### The maximum shift of a host atom and defect formation energy of point defects in crystals that contain iodine

In the table that follows, 17 point defects in crystals that contain iodine are listed together with their maximum shift of a host atom and defect formation energy, as calculated with PBE in the unnamed code.

| crystal | crystal structure | defect | max. shift of a host atom (Å) | defect formation energy (eV) |
|---|---|---|---|---|
| Cs2SnI6 | Fm-3m | Cs interstitial, cell of 37 atoms | 1.92 | -1.81 |
| AgI | I-4m2 | Li interstitial, +3% biaxial strain in the (001) plane, cell of 33 atoms | 2.76 | -0.29 |
| K2MnPI | Ima2 | P-on-Mn antisite, cell of 30 atoms | 0.62 | -0.26 |
| Cs2HgPdI6 | I4/mmm | Hg-on-Pd antisite, cell of 40 atoms | 0.24 | 0.27 |
| CsCu2I3 | Cmcm | Cs interstitial, cell of 25 atoms | 1.34 | 0.44 |
| Sn6As3I2Cl | C2/m | I-on-As antisite (site 2 of 2), cell of 36 atoms | 0.51 | 0.45 |
| AgBiAsI | R3m | As vacancy, cell of 27 atoms | 1.02 | 0.69 |
| CuAg3I4 | P-43m | O interstitial, cell of 33 atoms | 0.74 | 0.85 |
| TlI | I4/mmm | I interstitial, +1% biaxial strain in the (001) plane, cell of 33 atoms | 0.60 | 1.09 |
| MgCdPI | P3m1 | P-on-I antisite, −1% biaxial strain in the (0001) plane, cell of 36 atoms | 1.20 | 1.30 |
| NaLiI6O16 | P-4 | O vacancy (site 2 of 4), cell of 23 atoms | 0.54 | 1.48 |
| Ag3IBr2 | P-3m1 | Ag interstitial, cell of 25 atoms | 0.30 | 1.48 |
| BiSI | Pnma | I vacancy, cell of 23 atoms | 0.17 | 1.84 |
| Hg2AsI | R3m | I vacancy, cell of 27 atoms | 0.48 | 1.89 |
| CaZnPI | R3m | Zn vacancy, cell of 27 atoms | 0.14 | 2.65 |
| Cs3La3Si2I4 | Cc | I vacancy (site 2 of 4), cell of 23 atoms | 0.26 | 3.52 |
| Hf2Si2PI | P4mm | Hf vacancy (next to 4 P and 4 Si), cell of 23 atoms | 0.17 | 5.08 |

The largest maximum shift of a host atom in the table is found for the Li interstitial in AgI (2.76 Å), and the smallest maximum shift of a host atom for the Zn vacancy in CaZnPI (0.14 Å). A tendency is seen for the maximum shift of a host atom to decrease as the defect formation energy increases: crystals with a higher defect formation energy mostly show a smaller maximum shift of a host atom. The tendency does not hold for the P-on-I antisite in MgCdPI and the Hg-on-Pd antisite in Cs2HgPdI6. Here the P-on-I antisite in MgCdPI has the higher defect formation energy (1.30 eV, against 0.27 eV for the Hg-on-Pd antisite in Cs2HgPdI6), but its maximum shift of a host atom, 1.20 Å, is larger than the 0.24 Å found for the Hg-on-Pd antisite in Cs2HgPdI6. The defects are neutral, and their energies refer to atoms exchanged with the pure elements.